Using Quantum ESPRESSO with RPBE, I calculated the band gaps of 10 crystals that contain selenium, as listed below. All structures had been relaxed with PBEsol first, and the calculations here were done on those. Unlike the other columns, the mean atomic mass came from the formula alone.

| crystal | structure | band gap (eV) | mean atomic mass (u) |
|---|---|---|---|
| Nb3VSe6 | P6_322 | 0.0 | 80.3 |
| Zn4TeSe3 | Amm2 | 1.0 | 78.3 |
| Mn3SeO6 | R3 | 0.5 | 34.0 |
| ZnCdTeSe | Pmm2 | 0.8 | 96.1 |
| Zn2CdHgTe2Se2 | Pmm2 | 0.3 | 107.1 |
| Zn3CdSe4 | P-43m | 1.2 | 78.1 |
| TaCu3Se4 | P-43m | 1.6 | 85.9 |
| Zn4Te2SeS | Pm | 1.3 | 78.5 |
| VCu3Se4 | P-43m | 0.9 | 69.7 |
| Mg4CuSe5 | I4/mmm | 0.0 | 55.6 |

In this table the mean atomic mass and the band gap showed no clear relation. Band gaps calculated with RPBE are usually smaller than measured ones.